# Results for films with (100) faces: ionisation energy and band gap

The table below lists the ionisation energy and band gap of 13 films with (100) faces, which I calculated with HSE06@PBE in GPAW. Prior to these calculations, the crystal structures were relaxed with PBEsol.

```
crystal         crystal structure                     film  ionisation energy (eV)  band gap (eV)
YAgTe2(100)               P-42_1m                   13.8 Å                   5.737          1.611
Mg3H2Cl4(100)              I4/mmm                   14.6 Å                   8.272          5.218
Al5As2P3(100)                Imm2                    7.9 Å                   6.057          2.013
Ga2InP3(100)                I-4m2                    7.9 Å                   5.632          1.800
CsSrBr3(100)                 Pnma                    4.2 Å                   6.974          4.875
Bi2Se3(100)                  Pnma                   11.7 Å                   5.581          1.487
ZrSiO4(100)                 I-4m2                    3.7 Å                   8.586          5.593
BaZrS3(100)                  Pnma                   10.6 Å                   6.419          2.105
AlGaO3(100)                  C2/m                    5.8 Å                   8.168          4.923
CdPbSe2(100)               Pmn2_1                    8.1 Å                   5.596          1.818
Na2LiH3S3(100)                  –  11 Å, Li at the surface                   6.499          4.215
BaIF(100)                  P4/nmm                    6.9 Å                   5.444          4.088
Li2GeO3(100)               Cmc2_1                    4.8 Å                   7.424          5.470
```

I obtain the largest band gap for ZrSiO4(100), with 5.593 eV, and the smallest for Bi2Se3(100), with 1.487 eV. The ionisation energy and the band gap mostly rise together in this table: a higher ionisation energy usually goes with a larger band gap. For YAgTe2(100) and BaIF(100), the trend is reversed: YAgTe2(100) has the higher ionisation energy of the two (5.737 eV and 5.444 eV), but the band gap of YAgTe2(100) (1.611 eV) is smaller than that of BaIF(100) (4.088 eV). Averaged over the 3 crystals that contain oxygen, the band gap is 5.329 eV. For the remaining crystals, the mean is 2.923 eV. A similar ionisation energy does not imply a similar band gap, as BaZrS3(100) and Na2LiH3S3(100) show: their ionisation energies are 6.419 eV and 6.499 eV, their band gaps 2.105 eV and 4.215 eV.